Calculated band gaps for crystals that contain sulfur

For 10 crystals that contain sulfur, the band gaps given here were computed at the LAK level using VASP 6.6.1. The geometries were taken from an earlier relaxation performed with rev-vdW-DF2. Unlike the other columns, the mean atomic mass is obtained from the formula rather than from the calculations.

| crystal | mean atomic mass (u) | band gap (eV) |
|---|---|---|
| WMoTe2S2 (P3m1) | 99.85 | 0.36 |
| Sn4TeSe2S (Pm) | 99.06 | 0.73 |
| Sn2SeS (P2_1/m) | 87.11 | 1.03 |
| HfSnSe2S2 (P3m1) | 86.54 | 0.96 |
| MnBi2S4 (R-3m) | 85.88 | 1.68 |
| ZrMoSn2Se4S4 (P3m1) | 72.39 | 0.00 |
| ZrSnSe2S2 (P3m1) | 72.00 | 0.98 |
| TiSnSe2S2 (P3m1) | 64.77 | 0.26 |
| Ge3SnS4 (Pm) | 58.10 | 1.29 |
| Ti2WMoS8 (P3m1) | 52.67 | 0.00 |

The band gap and the mean atomic mass appear to be unrelated for the crystals considered here. Averaged over the 3 crystals that contain molybdenum, the band gap is 0.12 eV. The remaining crystals average 0.99 eV.